What follows is a set of 9 crystals that contain yttrium, with the longitudinal speed of sound and formation energy of each worked out by calculation with LDA in the unnamed code.

\begin{tabular}{lrrr}
\hline
crystal & structure & longitudinal speed of sound (km/s) & formation energy (eV/atom) \\
\hline
YPdSn & half-Heusler & 4.3 & -0.92 \\
YNbSiGeS8 & I-4m2 & 6.2 & -0.94 \\
YScV2O8 & I-4 & 7.3 & -3.26 \\
Y2ScInN4 & R-3m & 7.3 & -1.56 \\
YSc2In2N5 & Imm2 & 7.4 & -1.26 \\
YScO3 & R-3 & 7.5 & -3.87 \\
YNbSiGeO8 & I-4m2 & 8.2 & -2.97 \\
YSc2AlO6 & R3 & 8.2 & -3.70 \\
YScAl2O6 & R3 & 8.4 & -3.55 \\
\hline
\end{tabular}

Where the longitudinal speed of sound is higher, the formation energy is usually lower. The comparison of YScAl2O6 with YScO3 goes against the trend. With 8.4 km/s to 7.5 km/s, YScAl2O6 has the higher longitudinal speed of sound, but with −3.55 eV/atom to −3.87 eV/atom, its formation energy is the higher of the two.